Ionisation energy and mean nearest-neighbour distance of films that contain gallium: calculated values

For 16 films that contain gallium, the ionisation energy and mean nearest-neighbour distance were calculated with GPAW at the PBEsol level. The results are given in the table.

| crystal | crystal structure | film | ionisation energy (eV) | mean nearest-neighbour distance (Å) |
|---|---|---|---|---|
| GaIn2Sb3(11-20) | P3m1 | 4.5 Å | 4.86 | 2.696 |
| CsGaSe3(010) | P2_1/c | 6.4 Å | 4.35 | 2.624 |
| GaAgTe2(110) | I-42d | 8.9 Å | 5.17 | 2.617 |
| GaIn2SbAs2(11-20) | P3m1 | 8.6 Å | 4.84 | 2.575 |
| GaIn3Sb2As2(010) | Cm | 4.4 Å | 4.97 | 2.566 |
| GaInSbAs(11-20) | P3m1 | 6.4 Å | 4.94 | 2.563 |
| Ga2Se3(0001) | R-3c | 8.8 Å | 5.93 | 2.555 |
| GaAuTeSe(11-20) | R3m | 6.4 Å | 4.95 | 2.472 |
| AlGa2As3(010) | Imm2 | 18.1 Å | 5.10 | 2.452 |
| GaAs(110) | zinc blende | 8.0 Å | 4.99 | 2.449 |
| GaAlAs2(11-20) | R3m | 12.0 Å | 5.16 | 2.448 |
| AlGaSe3(010) | Cm | 3.8 Å | 5.19 | 2.362 |
| Ga2AsCl(100) | Pmn2_1 | 6.0 Å | 5.41 | 2.342 |
| GaInS3(11-20) | R3c | 12.7 Å | 6.60 | 2.310 |
| GaCuSeS(010) | Cc | 3.8 Å | 5.72 | 2.255 |
| GaCuS2(110) | I-42d | 5.6 Å | 5.52 | 2.239 |

The highest ionisation energy in the table is found for GaInS3(11-20) (6.60 eV), and the lowest for CsGaSe3(010) (4.35 eV). Crystals with a higher ionisation energy tend to have a smaller mean nearest-neighbour distance.

GaAgTe2(110) goes against this: its ionisation energy is higher than that of GaAuTeSe(11-20) (5.17 eV against 4.95 eV), yet its mean nearest-neighbour distance is larger (2.617 Å against 2.472 Å). The 3 crystals that contain sulfur have a mean ionisation energy of 5.95 eV, while the mean for the others is 5.07 eV.